# Maximum zone-centre phonon frequency without LO shift, Young's modulus and volume per atom across crystals of space group Pmmm

Here are 9 crystals of space group Pmmm, each with its maximum zone-centre phonon frequency without LO shift, Young's modulus and volume per atom as calculated with EAM in LAMMPS.

```
crystal    max. phonon at Γ, no LO shift (cm⁻¹)  Young's modulus (GPa)  volume per atom (Å³)
FeNi2                                       457                    342                10.452
Fe3Ni8Pt                                    307                    174                11.232
CoNi2Cu3                                    301                    171                11.409
Fe2Co3Ni3                                   311                    161                11.176
Fe2CoCu                                     284                    110                11.707
TaCuAgPt                                    203                    105                15.664
Fe11NiPt4                                   268                     95                11.881
Al5Cu                                       291                     90                15.904
Fe2Ni3Au3                                   225                     85                13.402
```

The highest Young's modulus belongs to FeNi2 (342 GPa), the lowest Young's modulus to Fe2Ni3Au3 (85 GPa). As a rule, a larger volume per atom comes with a lower Young's modulus here, with some exceptions. Fe3Ni8Pt and Fe2Co3Ni3 run the other way. The volume per atom of Fe3Ni8Pt, at 11.232 Å³, is larger than the 11.176 Å³ of Fe2Co3Ni3, yet the Young's modulus of Fe3Ni8Pt is higher, at 174 GPa against 161 GPa. The mean Young's modulus is 171 GPa among the 6 crystals that contain nickel and 102 GPa among the others.